### Table of minimum direct gaps for crystals that contain sulfur

For 6 crystals that contain sulfur I ran PBE calculations in GPAW. The table shows the resulting minimum direct gaps. The structures were relaxed beforehand with PBE+D3(BJ), not with the method used for these values. The mean atomic mass column comes straight from the chemical formula, not from the calculations. As a caveat, this kind of calculation can't tell which of these crystals can be made, and a few exist only on paper.

| crystal | structure | minimum direct gap (eV) | mean atomic mass (u) |
|---|---|---|---|
| HfPtSe2S2 | P3m1 | 1.1 | 99 |
| In4TeSe2S | P3m1 | 0.2 | 97 |
| PtSnSeS3 | P3m1 | 1.3 | 81 |
| Ga4TeSe2S | P3m1 | 0.4 | 75 |
| Ga3InSe2S2 | Pm | 1.0 | 68 |
| Al4TeSe2S | P3m1 | 1.2 | 53 |

Of all the entries, PtSnSeS3 comes out with the largest minimum direct gap (1.3 eV), while the smallest minimum direct gap belongs to In4TeSe2S (0.2 eV). As far as I can tell, the minimum direct gap doesn't follow the mean atomic mass here, in either direction.

The 3 crystals that contain tellurium have a mean minimum direct gap of 0.6 eV, the others one of 1.1 eV. Going down the group (Al4TeSe2S 1.2 eV, Ga4TeSe2S 0.4 eV, In4TeSe2S 0.2 eV), the minimum direct gap falls at every step.